Listed below are the change in volume per atom and distance to the site's neighbours of 16 point defects in crystals that contain selenium. All values were obtained from calculations with PBEsol in VASP 6.6.1.

```
crystal	crystal structure	defect	change in volume (%)	mean distance to neighbours (Å)
Pd4Se3S5	R3	20% I	6.2	2.628
Zn3SeS2	Cm	25% Sb	5.8	2.593
PdTeSe	P3m1	I-doped, cell of 27 atoms	2.6	2.687
FeHSe2	Pnnm	12.5% Mg, +0.8% biaxial strain in the (001) plane	2.1	2.549
Zn2TeSe	P3m1	I-doped, cell of 36 atoms	1.5	2.810
Zn6TeSeS4	P3m1	16.7% Al	1.4	2.369
SnPbTeSe	R3m	14.3% Bi	0.8	3.063
Mg2SeS	C2/m	P-doped, −2.4% biaxial strain in the (11-20) plane, cell of 36 atoms	0.8	2.609
Zn2Cd4Se3S3	P3m1	As-doped, cell of 36 atoms	0.5	2.491
SnSe	rock salt	6.25% Bi	0.5	2.983
Hg8Se3S5	P3m1	6.67% As	0.3	2.544
Ca6Pb2SeN	Fm-3m	P-doped, cell of 40 atoms	-0.2	2.697
MgPbSeS	R3m	25% Cl	-0.9	2.930
Mg2TeSe	Pmn2_1	As-doped, cell of 32 atoms	-1.4	2.595
Sn2Pb3Se4S	Cm	16.7% In	-1.5	2.942
CdSe	zinc blende	25% Mn	-4.1	2.503
```

In this set of crystals, the change in volume per atom shows no clear dependence on the distance to the site's neighbours. Zn3SeS2 with 25% Sb and As-doped Mg2TeSe have nearly the same distance to the site's neighbours (2.593 Å and 2.595 Å), but clearly different values of the change in volume per atom (5.8 % and -1.4 %).